Calculated band gaps of crystals of space group P6_3mc that contain carbon

This exercise uses 12 crystals of space group P6_3mc that contain carbon. Their band gaps come from calculations with r2SCAN in GPAW 26.7.0. Before these calculations, the structures had been relaxed with PBEsol. Note the mean atomic mass column. It is taken from the formula, not from the calculations.

```
crystal  band gap (eV)  mean atomic mass (u)
HfC              0.000                    95
TaInC2           0.898                    80
SnC              1.157                    65
SiPbC2           1.074                    65
WSiC2            0.000                    59
TaSiC2           0.000                    58
NbInC2           0.554                    58
VInC2            0.674                    47
VGaC2            0.493                    36
ZrSiC2           1.091                    36
GeSiC2           2.704                    31
TiC              0.000                    30
```

Is the mean atomic mass related to the band gap here? The table shows no clear link. The series VInC2 0.674 eV, NbInC2 0.554 eV, TaInC2 0.898 eV changes one element down a group. The band gap changes direction along the way.